Crystals of space group I4/mmm: calculated Fermi velocity and density of states near the Fermi level

The table lists 10 crystals of space group I4/mmm with their Fermi velocity and density of states near the Fermi level, calculated with LDA (VWN) in FLEUR MaX-R8.1. Each crystal structure had been relaxed with PBEsol beforehand. The formula alone fixes the mean atomic mass, so this column is not a calculated result.

| crystal | mean atomic mass (u) | mean Fermi velocity (×10⁵ m/s) | DOS within 0.2 eV of the Fermi level (states/eV per atom) |
|---|---|---|---|
| CdHg3 | 179 | 11.0 | 0.3 |
| TaGe2 | 109 | 7.8 | 0.3 |
| ReGe2 | 110 | 5.8 | 0.5 |
| ScAu2 | 146 | 5.7 | 0.4 |
| ScAg2 | 87 | 5.1 | 0.4 |
| ScCu2 | 57 | 5.0 | 0.4 |
| NbPd3 | 103 | 4.6 | 0.5 |
| FeCo2Ni | 58 | 2.9 | 1.1 |
| ZrAu2 | 162 | 2.5 | 0.5 |
| Ni2Cu | 60 | 2.2 | 1.4 |

Of all entries, CdHg3 has the highest Fermi velocity (11.0 ×10⁵ m/s) and Ni2Cu has the lowest (2.2 ×10⁵ m/s). Comparing any two crystals, the one with the higher Fermi velocity usually has the lower density of states near the Fermi level. The tendency does not hold for ReGe2 and ScCu2. Although ReGe2 has the higher Fermi velocity, 5.8 ×10⁵ m/s compared with 5.0 ×10⁵ m/s, its density of states near the Fermi level of 0.5 states/eV per atom is higher than the 0.4 states/eV per atom of ScCu2. Replacing one element by the next one down its group raises the Fermi velocity each time: ScCu2 5.0 ×10⁵ m/s, ScAg2 5.1 ×10⁵ m/s, ScAu2 5.7 ×10⁵ m/s.